**Table of mean nearest-neighbour distance and surface energy for films with (010) faces that contain tantalum**

15 films with (010) faces that contain tantalum were calculated with EAM in LAMMPS 22 Jul 2025. The table gives their mean nearest-neighbour distance and surface energy.

```
crystal,crystal structure,film,mean nearest-neighbour distance (Å),surface energy (J/m²)
TaW6(010),Fmmm,6.7 Å,2.7316,2.47
TaW3(010),Cmmm,4.5 Å,2.7156,2.39
TaW3Mo(010),Fmm2,4.5 Å,2.7066,2.36
TaW2Mo(010),Cmm2,9.0 Å,2.7319,2.33
Ta2W3Mo(010),Cmm2,6.8 Å,2.7427,2.29
TaW2Mo3(010),Cmm2,9.0 Å,2.7244,2.27
TaW(010),Cmme,4.6 Å,2.7280,2.23
Ta2W2Mo(010),Fmm2,4.6 Å,2.7165,2.23
TaWMo2(010),Cmm2,11.4 Å,2.7330,2.22
Ta2WMo3(010),Amm2,6.9 Å,2.7348,2.20
Ta3Mo2(010),Fmmm,6.9 Å,2.7633,2.06
TiTaMo2(010),Imm2,4.4 Å,2.7345,1.93
TiTa3(010),Cmmm,7.0 Å,2.8100,1.81
ZrTaMo(010),Cmmm,6.9 Å,2.7850,1.79
ZrTa(010),Cmmm,9.5 Å,2.9010,1.59
```

- The surface energy is highest for TaW6(010) at 2.47 J/m² and lowest for ZrTa(010) at 1.59 J/m².
- As a rule, the entries with higher surface energies show smaller mean nearest-neighbour distances.
- Counterexample: TaW2Mo(010), surface energy 2.33 J/m², mean nearest-neighbour distance 2.7319 Å, against Ta2W2Mo(010), surface energy 2.23 J/m², mean nearest-neighbour distance 2.7165 Å. The surface energy is higher for TaW2Mo(010), the mean nearest-neighbour distance larger.
- 10 entries contain tungsten. Their surface energy averages 2.30 J/m², compared with 1.84 J/m² for the others.